Here you will find calculated values of the density of states near the Fermi level, distance to the site's neighbours and substitution energy for 11 point defects in crystals that contain niobium. The calculations were done with r2SCAN in the unnamed code.

| crystal | crystal structure | defect | DOS within 0.4 eV of the Fermi level (states/eV per atom) | mean distance to neighbours (Å) | substitution energy (eV) |
|---|---|---|---|---|---|
| TaNbN2 | P-6m2 | O-doped, cell of 48 atoms | 0.1 | 2.2478 | −0.821 |
| NbCr2 | cubic Laves | Sb-doped, cell of 24 atoms | 0.9 | 2.6142 | −0.320 |
| Nb3Mo13 | Pm-3m | Re-doped, cell of 32 atoms | 0.5 | 2.7339 | −0.116 |
| Nb2Ni | I4/mcm | Zr-doped, cell of 24 atoms | 1.0 | 3.0215 | −0.081 |
| Nb5C2N3 | P-6m2 | Cl-doped, cell of 40 atoms | 0.3 | 2.3900 | −0.013 |
| Nb3In | Pm-3n | Hg-doped, cell of 32 atoms | 1.2 | 2.9687 | 0.554 |
| TaNbC2 | Cm | Mo-doped, cell of 24 atoms | 0.3 | 2.2431 | 1.559 |
| Nb4N5 | I4/m | C-doped, cell of 36 atoms | 0.2 | 2.1561 | 1.603 |
| NbB2 | P6/mmm | W-doped, cell of 54 atoms | 0.3 | 2.4322 | 2.074 |
| NbS | NiAs type | Te-doped, cell of 36 atoms | 0.6 | 2.8050 | 2.418 |
| Nb4O5 | P4_2/nmc | N-doped, cell of 36 atoms | 0.3 | 2.1331 | 2.892 |

The largest distance to the site's neighbours in the table belongs to Zr-doped Nb2Ni, at 3.0215 Å. The smallest belongs to N-doped Nb4O5, at 2.1331 Å. Crystals with a higher density of states near the Fermi level mostly have a larger distance to the site's neighbours as well, though not in every case. Not every pair follows the trend. N-doped Nb4O5, whose density of states near the Fermi level is higher than that of O-doped TaNbN2 (0.3 states/eV per atom versus 0.1 states/eV per atom), has a distance to the site's neighbours of 2.1331 Å, which is smaller than the 2.2478 Å found for O-doped TaNbN2. Among the crystals, 3 contain nitrogen. Their mean distance to the site's neighbours is 2.2646 Å, compared with 2.6190 Å for the others.